## Crystals that contain oxygen: density and volume per atom

This table records the density and volume per atom calculated for 10 crystals that contain oxygen. UPET 0.3.1 was used with PET-OMat-S throughout. No calculation was needed for the mean atomic mass, which followed from the formula.

| crystal | structure | mean atomic mass (u) | density (g/cm³) | volume per atom (Å³) |
|---|---|---|---|---|
| TiO2 | C2/c | 26.6 | 2.594 | 17.04 |
| SiGeO4 | P1 | 27.5 | 2.824 | 16.14 |
| CrWMoO9 | P2/m | 39.6 | 4.416 | 14.91 |
| Na2VO3 | Cmc2_1 | 24.2 | 2.765 | 14.50 |
| ScVCd2O6 | P4/mmm | 41.7 | 5.631 | 12.29 |
| Hf3TiO8 | Immm | 59.3 | 8.072 | 12.19 |
| Co2SnO4 | Imma | 42.9 | 5.920 | 12.04 |
| Hf3NbO8 | Pm-3m | 63.0 | 9.659 | 10.84 |
| Cr3SnO8 | Pmmm | 33.6 | 5.208 | 10.70 |
| GdAlO3 | R-3c | 46.4 | 7.295 | 10.57 |

In most cases, a higher density went with a smaller volume per atom. Hf3TiO8 and Cr3SnO8 went against this. With a density of 8.072 g/cm³, Hf3TiO8 exceeded Cr3SnO8, at 5.208 g/cm³, yet the volume per atom of Hf3TiO8 was 12.19 Å³ and thus larger than the 10.70 Å³ of Cr3SnO8. Compared with Cr3SnO8, Hf3TiO8 had a larger volume per atom but heavier atoms on average (59.3 u against 33.6 u), and this made it the denser of the two. Another exception concerned Hf3NbO8 and GdAlO3. Although Hf3NbO8 had the higher density, at 9.659 g/cm³ against 7.295 g/cm³, its volume per atom was larger, at 10.84 Å³ against 10.57 Å³ for GdAlO3. For Hf3NbO8 the mean atomic mass was 63.0 u, and for GdAlO3 it was 46.4 u. This difference made Hf3NbO8 the denser of the two, even though its volume per atom was larger.